**On the Fermi velocity and density of states near the Fermi level of crystals of the NiAs type**

The table lists the Fermi velocity and density of states near the Fermi level of 15 crystals of the NiAs type, calculated with PBE in Quantum ESPRESSO. The geometries used here came from an earlier relaxation with PBEsol. Unlike the other columns, the mean atomic mass was fixed by the formula alone.

```
crystal,mean atomic mass (u),mean Fermi velocity (×10⁵ m/s),DOS within 0.2 eV of the Fermi level (states/eV per atom)
IrSn,155.47,7.90,0.385
MnBi,131.96,5.42,0.489
WN,98.92,8.00,0.397
MnSb,88.35,3.29,0.685
CrSb,86.88,4.64,0.560
NiAs,66.81,5.53,0.556
MnAs,64.93,3.46,0.678
MoN,54.98,6.95,0.467
SiGe,50.36,11.05,0.365
NiS,45.38,3.53,0.626
FeSi,41.97,3.69,0.913
CrP,41.48,3.55,0.603
VP,40.96,2.56,0.610
VN,32.47,2.76,0.460
BP,20.89,10.44,0.263
```

As a tendency, crystals with a higher density of states near the Fermi level showed a lower Fermi velocity. FeSi and VN went against this. FeSi had the higher density of states near the Fermi level, 0.913 states/eV per atom against 0.460 states/eV per atom, but its Fermi velocity, 3.69 ×10⁵ m/s, was higher than the 2.76 ×10⁵ m/s of VN.

The Fermi velocity ranged from 2.56 ×10⁵ m/s for VP to 11.05 ×10⁵ m/s for SiGe. The Fermi velocity varied without a steady direction along MnAs 3.46 ×10⁵ m/s, MnSb 3.29 ×10⁵ m/s, MnBi 5.42 ×10⁵ m/s, where only one element changed down its group.